The table lists maximum gap near the Fermi level, outward shift of the neighbours, defect formation energy and maximum shift of a host atom for 12 point defects in crystals that contain oxygen, all calculated with WC in SIESTA.

| crystal | crystal structure | defect | max. gap near the Fermi level (eV) | mean outward shift of neighbours (Å) | defect formation energy (eV) | max. shift of a host atom (Å) |
|---|---|---|---|---|---|---|
| Ba2SrP2O8 | R-3m | Sr-on-Ba antisite, cell of 26 atoms | 5.441 | -0.03 | 0.1 | 0.08 |
| AlGa2InO6 | Cm | O vacancy (next to 1 Al and 2 Ga), cell of 29 atoms | 1.530 | -0.09 | 5.4 | 0.66 |
| MgZn2O3 | C2/m | O vacancy (site 2 of 4), cell of 23 atoms | 1.193 | -0.05 | 5.2 | 0.22 |
| LiO | P-62m | Li vacancy (site 1 of 2), cell of 35 atoms | 1.893 | 0.07 | 3.4 | 0.17 |
| LaNbO4 | I4_1/a | La vacancy, cell of 23 atoms | 2.899 | 0.20 | 14.8 | 0.45 |
| Mg3Zn2CdO6 | P3m1 | Zn-on-Mg antisite (site 2 of 3), cell of 36 atoms | 0.870 | -0.01 | 2.3 | 0.03 |
| SrCaC2O6 | Pmc2_1 | O vacancy (site 1 of 4), cell of 39 atoms | 3.089 | -0.39 | 4.8 | 0.64 |
| GaCuO2 | P6_3/mmc | Cu vacancy, −1% biaxial strain in the (0001) plane, cell of 31 atoms | 1.283 | 0.03 | 1.3 | 0.05 |
| MgZnO2 | P4/mmm | Mg-on-Zn antisite, −0.75% biaxial strain in the (001) plane, cell of 32 atoms | 1.978 | -0.02 | -2.7 | 0.03 |
| SiSn3O8 | Cmmm | O vacancy (next to 3 Sn), cell of 23 atoms | 1.280 | -0.12 | 3.9 | 0.24 |
| Ti3PbO8 | Cmmm | O vacancy (next to 1 O, 1 Pb and 2 Ti), cell of 23 atoms | 1.304 | -0.18 | 1.0 | 0.85 |
| Hf3GeO8 | P-43m | Hf vacancy, cell of 23 atoms | 4.009 | 0.13 | 17.3 | 0.20 |

Across these crystals, outward shift of the neighbours and maximum gap near the Fermi level do not follow each other in any evident way. The largest maximum gap near the Fermi level in the table belongs to the Sr-on-Ba antisite in Ba2SrP2O8 (5.441 eV), the smallest maximum gap near the Fermi level to the Zn-on-Mg antisite in Mg3Zn2CdO6 (0.870 eV). Defect energies are for neutral defects, with atoms exchanged with the pure elements.